The following table gives the maximum atomic spin moment and gap between filled and empty levels of 6 point defects in crystals that contain magnesium. The values are results of BLYP calculations carried out in VASP 6.6.1. Before these calculations, all structures were relaxed with r2SCAN.

<table>
<tr><th>crystal</th><th>crystal structure</th><th>defect</th><th>max. spin moment of an atom (μB)</th><th>gap between filled and empty levels (eV)</th></tr>
<tr><td>MgGeP2</td><td>I-42d</td><td>Sn-doped, cell of 32 atoms</td><td>0.39</td><td>0.135</td></tr>
<tr><td>Mg2GeO4</td><td>spinel</td><td>P-doped, cell of 56 atoms</td><td>0.36</td><td>0.000</td></tr>
<tr><td>Mg3BN3</td><td>P4/mmm</td><td>C-doped, cell of 56 atoms</td><td>0.26</td><td>0.000</td></tr>
<tr><td>Mg2PN3</td><td>Cmc2_1</td><td>In-doped, cell of 48 atoms</td><td>0.26</td><td>0.073</td></tr>
<tr><td>Mg2SiSnN4</td><td>Pc</td><td>N vacancy (site 1 of 4), cell of 31 atoms</td><td>0.13</td><td>0.191</td></tr>
<tr><td>MgO2</td><td>Pa-3</td><td>B-doped, cell of 48 atoms</td><td>0.13</td><td>0.000</td></tr>
</table>

Between gap between filled and empty levels and maximum atomic spin moment the table reveals no consistent trend.